# Results for point defects in crystals that contain silicon: maximum atomic spin moment and maximum gap near the Fermi level

The table lists the maximum atomic spin moment and maximum gap near the Fermi level of 6 point defects in crystals that contain silicon, calculated with DD-RSH-CAM in VASP 6.6.1. The calculations use geometries relaxed earlier with r2SCAN.

```
crystal   crystal structure                      defect  max. spin moment of an atom (μB)  max. gap near the Fermi level (eV)
ZnSiO3                  R-3   B-doped, cell of 40 atoms                               0.3                                 4.9
SiC                  P6_3mc                     3.12% O                               0.0                                 1.1
Sc2Si2O7               C2/m                    16.7% Pb                               0.3                                 4.2
SiO2                 rutile                     6.25% H                               0.2                                 5.4
Mg2SiO4              Cmc2_1  Ga-doped, cell of 42 atoms                               0.4                                 5.8
In2Si2O7              Fd-3m  Cd-doped, cell of 44 atoms                               0.2                                 3.7
```

The maximum gap near the Fermi level ranges from 1.1 eV for SiC with 3.12% O to 5.8 eV for Ga-doped Mg2SiO4. In general, a larger maximum gap near the Fermi level goes with a larger maximum atomic spin moment in this table. Compare SiO2 with 6.25% H and Sc2Si2O7 with 16.7% Pb: the maximum gap near the Fermi level is 5.4 eV for SiO2 with 6.25% H and 4.2 eV for Sc2Si2O7 with 16.7% Pb, so SiO2 with 6.25% H has the larger maximum gap near the Fermi level. Its maximum atomic spin moment is nevertheless smaller, at 0.2 μB against 0.3 μB.